**Calculated density, band gap and volume per atom of crystals of space group Cm that contain sulfur**

This table holds calculated density, band gap and volume per atom for 14 crystals of space group Cm that contain sulfur. The calculations used PBE and were run in the unnamed plane-wave code.

| crystal | density (g/cm³) | band gap (eV) | volume per atom (Å³) |
|---|---|---|---|
| Na4SiGeS6 | 2.116 | 2.3 | 25.2 |
| Mg2ZnCdS4 | 3.193 | 2.2 | 23.1 |
| MgCu5S6 | 3.979 | 0.0 | 18.6 |
| Ag4GeCS6 | 4.042 | 0.6 | 24.3 |
| Zn2Cd3S5 | 4.440 | 1.3 | 23.5 |
| LaTa2AlS8 | 4.494 | 1.0 | 24.1 |
| MgZn4HgSe2S4 | 4.693 | 1.0 | 22.8 |
| Sn4TeSe2S5 | 4.786 | 0.2 | 26.6 |
| Zn2Cd3Se2S3 | 4.814 | 0.9 | 24.9 |
| LaYTa2S8 | 4.898 | 0.3 | 23.9 |
| Cd7HgSe2S6 | 5.136 | 0.6 | 27.0 |
| Cd5Te4S | 5.380 | 0.3 | 34.1 |
| Cd10Te8SeS | 5.431 | 0.3 | 34.5 |
| Hf3SnTeSe2S5 | 5.929 | 0.0 | 25.7 |

Hf3SnTeSe2S5 has the highest density in the table, at 5.929 g/cm³. Na4SiGeS6 has the lowest, at 2.116 g/cm³. The density and the volume per atom tend to increase together in this table.

The tendency does not hold for MgZn4HgSe2S4 and Na4SiGeS6. Here MgZn4HgSe2S4 has the higher density, 4.693 g/cm³ against 2.116 g/cm³, but a smaller volume per atom, 22.8 Å³ against 25.2 Å³. The density follows from two numbers: the mean atomic mass in u and the volume per atom in Å³. Divide the first by the second and multiply by 1.6605. The result is in g/cm³.